The table below lists the calculated maximum gap near the Fermi level, maximum shift of a host atom and outward shift of the neighbours of 9 point defects in crystals that contain tellurium, obtained with PBEsol in Quantum ESPRESSO.

```
crystal     crystal structure                                       defect  max. gap near the Fermi level (eV)  max. shift of a host atom (Å)  mean outward shift of neighbours (Å)
Pb4Te2SeS                Pmm2   Pb vacancy (site 3 of 4), cell of 31 atoms                                 0.2                          0.199                                   0.0
SnPbTeS                   R3m          Sn-on-Pb antisite, cell of 28 atoms                                 0.3                          0.062                                  -0.1
Cd5Te4Se                  R3m   Te vacancy (site 3 of 4), cell of 29 atoms                                 0.5                          0.893                                  -0.4
InTe                        –          Te vacancy, sheet, cell of 35 atoms                                 0.7                          0.477                                  -0.4
MgPb2Te2Se               P3m1  Pb vacancy (next to 6 Te), cell of 23 atoms                                 0.7                          0.211                                   0.0
Li2Cu2TeSe               P4mm                 Te vacancy, cell of 23 atoms                                 0.7                          0.251                                  -0.1
Zn2TeS                    R3m                 Te vacancy, cell of 27 atoms                                 0.9                          0.758                                  -0.4
Mg3Zn5Te8                Pmm2   Te vacancy (site 5 of 5), cell of 31 atoms                                 1.1                          0.842                                  -0.2
Mg2Cd2Te3S               Pmm2   Te vacancy (site 2 of 2), cell of 31 atoms                                 1.5                          0.866                                  -0.3
```

The maximum shift of a host atom spans from 0.062 Å for the Sn-on-Pb antisite in SnPbTeS up to 0.893 Å for the Te vacancy in Cd5Te4Se. Looking down the table, the crystals with a larger outward shift of the neighbours mostly show a smaller maximum shift of a host atom. The Pb vacancy in MgPb2Te2Se does not fit this tendency: its outward shift of the neighbours is larger than that of the Sn-on-Pb antisite in SnPbTeS (0.0 Å against -0.1 Å), yet its maximum shift of a host atom is larger (0.211 Å against 0.062 Å). The tendency fails for the Te vacancy in Mg3Zn5Te8 and the Te vacancy in InTe too. Here the Te vacancy in Mg3Zn5Te8 is the one with the larger outward shift of the neighbours, -0.2 Å as opposed to -0.4 Å, while its maximum shift of a host atom is larger than that of the Te vacancy in InTe (0.842 Å and 0.477 Å).